Using SIESTA 5.4.2 with WC, we computed the work function and density of states near the Fermi level of 12 films that contain platinum, and the table reports the results. The geometries were taken from a preceding relaxation with PBE.

```
crystal        crystal structure    film  work function (eV)  DOS within 0.2 eV of the Fermi level (states/eV per atom)
Pt2SiGe(100)                Pmma   9.9 Å                 4.9                                                       0.18
Pt2Si(100)                I4/mmm   9.9 Å                 5.2                                                       0.44
PtTe(11-20)                 R-3m   7.9 Å                 4.9                                                       0.48
PtSn4(001)                  Ccce  13.1 Å                 4.2                                                       0.49
PdPtGe2(010)              Pmc2_1   6.3 Å                 4.8                                                       0.53
PtSi(001)                   Pnma   6.0 Å                 4.7                                                       0.53
NiPtSiGe(100)             Pmn2_1   5.4 Å                 4.6                                                       0.57
PtSb(10-10)            NiAs type   7.3 Å                 4.6                                                       0.74
MgPtO2(11-20)               R-3m   8.9 Å                 4.3                                                       1.11
CuPt3(110)                  Pmmm   6.8 Å                 5.8                                                       1.61
Pd3Pt2(100)                 C2/m   4.0 Å                 5.2                                                       1.86
Pt2Rh(0001)            CdI2 type  13.6 Å                 5.6                                                       2.05
```

The work function ranges from 4.2 eV for PtSn4(001) to 5.8 eV for CuPt3(110). For these crystals, knowing the density of states near the Fermi level says little about the work function.